# A table of maximum shift of a host atom, defect formation energy and outward shift of the neighbours for point defects in crystals that contain germanium

The table lists the maximum shift of a host atom, defect formation energy and outward shift of the neighbours of 9 point defects in crystals that contain germanium, which I calculated with PET-OMat-S in UPET.

| crystal | crystal structure | defect | max. shift of a host atom (Å) | defect formation energy (eV) | mean outward shift of neighbours (Å) |
|---|---|---|---|---|---|
| Si3GeSnC3 | P3m1 | Si vacancy (next to 4 C), cell of 31 atoms | 0.285 | 4.36 | 0.225 |
| GeBiTe2 | R-3m | Te-on-Ge antisite, cell of 28 atoms | 0.190 | 0.45 | 0.164 |
| ZnGeN2 | P3m1 | Zn-on-Ge antisite, cell of 36 atoms | 0.134 | 0.56 | 0.130 |
| Ta2W2Si7Ge | Imm2 | Si vacancy (site 2 of 7), cell of 23 atoms | 0.093 | 2.63 | -0.002 |
| TiTaSiGe | Pmm2 | Ti-on-Ta antisite, cell of 32 atoms | 0.308 | -0.66 | -0.018 |
| GeSb2Se4 | R-3m | Ge vacancy, cell of 27 atoms | 0.931 | 0.47 | -0.052 |
| LiPd2Ge | Heusler | Pd vacancy, cell of 31 atoms | 0.283 | 0.94 | -0.138 |
| Si14GeSn | P-42m | Si vacancy (site 2 of 5), cell of 31 atoms | 0.510 | 2.98 | -0.312 |
| SiGe3S8 | C2 | S vacancy (site 3 of 4), cell of 23 atoms | 0.643 | 1.64 | -0.333 |

The Si vacancy in Si3GeSnC3 has the highest defect formation energy in the table (4.36 eV), and the Ti-on-Ta antisite in TiTaSiGe has the lowest defect formation energy (-0.66 eV). In this table I see no clear relation between the defect formation energy and the outward shift of the neighbours. Averaged over the 5 crystals that contain silicon, the defect formation energy is 2.19 eV, against 0.60 eV for the rest. I treat the defects as neutral and give their energies for exchange of atoms with the pure elements.